# Films that contain oxygen: ionisation energy, minimum direct gap and electron affinity

For 12 films that contain oxygen, the ionisation energy, minimum direct gap and electron affinity given here were calculated with HSE06@PBE, using GPAW. Before these calculations, the structures were relaxed with PBEsol.

| crystal | crystal structure | film | ionisation energy (eV) | minimum direct gap (eV) | electron affinity (eV) |
|---|---|---|---|---|---|
| ZrHfO4(100) | I-4m2 | 4.0 Å | 8.6 | 6.608 | 2.2 |
| Al2O3(10-11) | R-3c | 7.9 Å | 8.7 | 5.647 | 3.1 |
| ZrSiO4(100) | I-4m2 | 7.4 Å | 7.1 | 5.348 | 2.2 |
| Mg2SnO4(010) | Pbam | 14.7 Å | 8.0 | 4.800 | 3.3 |
| YGaO3(001) | C2/m | 6.0 Å | 7.7 | 3.821 | 3.8 |
| NaGeNO(100) | Pca2_1 | 14.0 Å | 6.5 | 3.701 | 2.8 |
| Ga2O3(10-11) | R-3c | 8.3 Å | 8.7 | 3.678 | 5.1 |
| Al2GaInO6(10-10) | P-3m1 | 8.2 Å | 7.3 | 3.399 | 4.0 |
| PbGeO3(001) | C2/m | 6.7 Å | 6.7 | 3.020 | 3.8 |
| LiInO2(001) | I4_1/amd | 4.6 Å | 6.3 | 2.625 | 4.4 |
| GeSnO4(010) | Cmmm | 16.4 Å | 8.6 | 2.515 | 6.2 |
| GeO2(001) | – | 7 Å, Ge at the surface | 8.4 | 2.269 | 6.2 |

- The minimum direct gap ranges from 2.269 eV for GeO2(001) to 6.608 eV for ZrHfO4(100).
- Where the electron affinity is larger, the minimum direct gap is mostly smaller.
- Mg2SnO4(010) goes against this trend. Its electron affinity is larger than that of NaGeNO(100), 3.3 eV against 2.8 eV. Yet its minimum direct gap is larger, 4.800 eV against 3.701 eV.
- The tendency is broken again by Ga2O3(10-11) and PbGeO3(001). With 5.1 eV, the electron affinity of Ga2O3(10-11) is larger than the 3.8 eV of PbGeO3(001), whereas its minimum direct gap is larger, at 3.678 eV compared with 3.020 eV.
- Among the 4 crystals that contain germanium, the minimum direct gap averages 2.876 eV, while the others average 4.491 eV.